**Distance to the site's neighbours and change in volume per atom across point defects in crystals that contain tin**

The table below covers 8 point defects in crystals that contain tin and gives the distance to the site's neighbours and change in volume per atom of each. GFN1-xTB calculations in tblite supply every value.

```
crystal   crystal structure                                              defect  mean distance to neighbours (Å)  change in volume (%)
Si5SnC6                P31m                           P-doped, cell of 36 atoms                           2.2263                  3.43
Si5Sn3                  R3m  8.33% Sb, +1.6% biaxial strain in the (0001) plane                           2.6785                  0.20
Ge3Sn                   R3m                                              25% In                           2.6521                 -1.36
Si4GeSn3               P3m1                                            16.7% In                           2.6448                 -0.86
SiGeSn2                P3m1                                              25% Ga                           2.6231                  1.43
SiGe2Sn                Pmm2                                             12.5% P                           2.5463                 -0.04
Si2Ge3Sn              I-4m2                                              3.7% C                           2.0745                 -2.48
SiSn                   Pmma                           S-doped, cell of 32 atoms                           2.5826                 -3.20
```

The distance to the site's neighbours varies without any clear dependence on the change in volume per atom.